Table of density of states near the Fermi level and work function for films that contain silver

This table gives the density of states near the Fermi level and work function of 12 films that contain silver. All values were calculated with PBE using SIESTA. All calculations used structures that had previously been relaxed with PBEsol.

| crystal | crystal structure | film | DOS within 0.2 eV of the Fermi level (states/eV per atom) | work function (eV) |
|---|---|---|---|---|
| NiAg(110) | CsCl type | 17.0 Å | 1.346 | 4.53 |
| MgNi2Ag2(100) | – | 8 Å, Mg at the surface | 0.688 | 3.38 |
| GaCoAgSb(100) | Pmn2_1 | 9.4 Å | 0.676 | 4.21 |
| Ta5Co9Ag6(0001) | – | 10 Å, Ag at the surface | 0.651 | 4.94 |
| Li2AgF6(100) | P4_2/mnm | 4.7 Å | 0.625 | 8.40 |
| CaNiAgP2(100) | I-4m2 | 4.0 Å | 0.500 | 2.99 |
| SrAg2(110) | Imma | 8.0 Å | 0.465 | 2.63 |
| NiAg4AuSn2(100) | – | 9 Å, Au at the surface | 0.434 | 4.64 |
| BaAg2As2(100) | I4/mmm | 6.7 Å | 0.419 | 3.22 |
| Ca2MgAgSi2(11-20) | – | 9 Å, Ag at the surface | 0.408 | 3.09 |
| Al4Ag3(11-20) | R3m | 4.4 Å | 0.371 | 4.22 |
| Al3CuAg(11-20) | P3m1 | 8.4 Å | 0.336 | 4.26 |

The smallest work function in this set is that of SrAg2(110) (2.63 eV), and the largest is that of Li2AgF6(100) (8.40 eV). The work function and the density of states near the Fermi level do not appear to be related in any clear way here.